Table below has 9 crystals that contain calcium. Columns: minimum direct gap, volume per atom and formation energy. All values calculated with r2SCAN in the unnamed code.

```json
[
  {"crystal": "Ca3Zn2CdSe3S3 (P31m)", "minimum direct gap (eV)": 2.1, "volume per atom (Å³)": 27.87, "formation energy (eV/atom)": -1.45},
  {"crystal": "Ca6SeS5 (P-62m)", "minimum direct gap (eV)": 3.2, "volume per atom (Å³)": 23.91, "formation energy (eV/atom)": -2.36},
  {"crystal": "BaCaZr2O6 (I-42m)", "minimum direct gap (eV)": 4.3, "volume per atom (Å³)": 13.95, "formation energy (eV/atom)": -3.55},
  {"crystal": "Ca3GeS (Pm-3m)", "minimum direct gap (eV)": 0.3, "volume per atom (Å³)": 28.64, "formation energy (eV/atom)": -1.10},
  {"crystal": "BaCaSn2O6 (I-42m)", "minimum direct gap (eV)": 2.4, "volume per atom (Å³)": 13.34, "formation energy (eV/atom)": -2.43},
  {"crystal": "SrCaHfSnO6 (Pmmm)", "minimum direct gap (eV)": 4.5, "volume per atom (Å³)": 13.47, "formation energy (eV/atom)": -2.98},
  {"crystal": "Sr3CaO4 (Pm-3m)", "minimum direct gap (eV)": 3.8, "volume per atom (Å³)": 16.41, "formation energy (eV/atom)": -3.00},
  {"crystal": "Ca2SF2 (P-3m1)", "minimum direct gap (eV)": 4.1, "volume per atom (Å³)": 17.26, "formation energy (eV/atom)": -3.50},
  {"crystal": "BaCaZr2O6 (Fm-3m)", "minimum direct gap (eV)": 3.8, "volume per atom (Å³)": 14.41, "formation energy (eV/atom)": -3.49}
]
```

Largest value of formation energy is for Ca3GeS (-1.10 eV/atom). Smallest is for BaCaZr2O6 (I-42m) (-3.55 eV/atom). Where the minimum direct gap is larger, the formation energy is mostly lower.

Compare SrCaHfSnO6 and Ca2SF2. SrCaHfSnO6 has the larger minimum direct gap, 4.5 eV against 4.1 eV. But its formation energy is higher, -2.98 eV/atom against -3.50 eV/atom. Of these crystals, 4 contain sulfur. Their formation energies average -2.10 eV/atom, against -3.09 eV/atom for the others.